For 12 carbon vacancies in crystals that contain carbon, the maximum shift of a host atom and outward shift of the neighbours were calculated with PET-MAD-S 1.6 using UPET. The values are given below.

```json
[
  {"crystal": "Ta3Nb2C5", "crystal structure": "C2/m", "defect": "C vacancy (site 1 of 3), cell of 29 atoms", "max. shift of a host atom (Å)": 0.07, "mean outward shift of neighbours (Å)": 0.057},
  {"crystal": "TiSiGeC", "crystal structure": "P3m1", "defect": "C vacancy, cell of 35 atoms", "max. shift of a host atom (Å)": 0.58, "mean outward shift of neighbours (Å)": 0.017},
  {"crystal": "SiC", "crystal structure": "R3m", "defect": "C vacancy (site 2 of 5), cell of 39 atoms", "max. shift of a host atom (Å)": 0.12, "mean outward shift of neighbours (Å)": 0.060},
  {"crystal": "HfTa2C3", "crystal structure": "Immm", "defect": "C vacancy (site 1 of 2), cell of 29 atoms", "max. shift of a host atom (Å)": 0.11, "mean outward shift of neighbours (Å)": 0.069},
  {"crystal": "Ge3C", "crystal structure": "P3m1", "defect": "C vacancy, cell of 35 atoms", "max. shift of a host atom (Å)": 1.60, "mean outward shift of neighbours (Å)": -0.262},
  {"crystal": "Si2GeSnC2", "crystal structure": "P3m1", "defect": "C vacancy (next to 3 Si and 1 Sn), cell of 23 atoms", "max. shift of a host atom (Å)": 0.59, "mean outward shift of neighbours (Å)": -0.077},
  {"crystal": "Ta3NbC4", "crystal structure": "Pmmm", "defect": "C vacancy (site 1 of 3), cell of 31 atoms", "max. shift of a host atom (Å)": 0.05, "mean outward shift of neighbours (Å)": 0.042},
  {"crystal": "Si4Ge3C", "crystal structure": "P-43m", "defect": "C vacancy, cell of 31 atoms", "max. shift of a host atom (Å)": 1.76, "mean outward shift of neighbours (Å)": -0.235},
  {"crystal": "TaNbC2", "crystal structure": "R-3m", "defect": "C vacancy, cell of 27 atoms", "max. shift of a host atom (Å)": 0.07, "mean outward shift of neighbours (Å)": 0.063},
  {"crystal": "ZrTa2C3", "crystal structure": "P-3m1", "defect": "C vacancy (site 3 of 4), cell of 35 atoms", "max. shift of a host atom (Å)": 0.09, "mean outward shift of neighbours (Å)": 0.095},
  {"crystal": "Nb2W2C3", "crystal structure": "I4/mmm", "defect": "C vacancy (next to 4 Nb and 2 W), cell of 34 atoms", "max. shift of a host atom (Å)": 0.15, "mean outward shift of neighbours (Å)": -0.008},
  {"crystal": "TaC", "crystal structure": "P6_3mc", "defect": "C vacancy (site 1 of 2), cell of 31 atoms", "max. shift of a host atom (Å)": 0.20, "mean outward shift of neighbours (Å)": -0.165}
]
```

Where a crystal has a larger outward shift of the neighbours than another, its maximum shift of a host atom is in most cases smaller. A counterexample is given by the C vacancy in HfTa2C3 and the C vacancy in Ta3NbC4. Although the C vacancy in HfTa2C3 has the larger outward shift of the neighbours (0.069 Å against 0.042 Å), a larger maximum shift of a host atom is obtained for it (0.11 Å against 0.05 Å). Of all entries, the C vacancy in Si4Ge3C has the largest maximum shift of a host atom, at 1.76 Å, while the C vacancy in Ta3NbC4 has the smallest maximum shift of a host atom, at 0.05 Å. Of the crystals listed, 4 contain germanium. Their mean maximum shift of a host atom is 1.13 Å, against 0.11 Å for the remainder.